**Calculated maximum atomic spin moment and gap between filled and empty levels of point defects in crystals that contain niobium**

Calculated values of the maximum atomic spin moment and gap between filled and empty levels for 8 point defects in crystals that contain niobium are summarized below. The calculations used HSE06@PBE as implemented in GPAW 26.7.0. The geometries were taken from a preceding relaxation with PBE.

| crystal | crystal structure | defect | max. spin moment of an atom (μB) | gap between filled and empty levels (eV) |
|---|---|---|---|---|
| Li2NbSbO6 | R3 | Nb vacancy, cell of 39 atoms | 0.4 | 0.7 |
| LaYNb2O8 | C2 | Nb interstitial, cell of 25 atoms | 0.3 | 1.1 |
| Na2TaNbO6 | R3 | Ta interstitial, cell of 41 atoms | 0.5 | 1.5 |
| YNbO4 | C2/c | 12.5% N | 0.2 | 1.7 |
| Y2TaNbO8 | C2 | 12.5% N | 0.2 | 1.7 |
| K2TaNbO6 | P4/mmm | Ru-doped, cell of 40 atoms | 1.8 | 2.0 |
| Ta3NbO10 | Cm | 5% N | 0.2 | 2.2 |
| KNbF6 | P4_2/mcm | Mo-doped, cell of 32 atoms | 0.8 | 2.2 |

For these crystals, knowing the gap between filled and empty levels says little about the maximum atomic spin moment.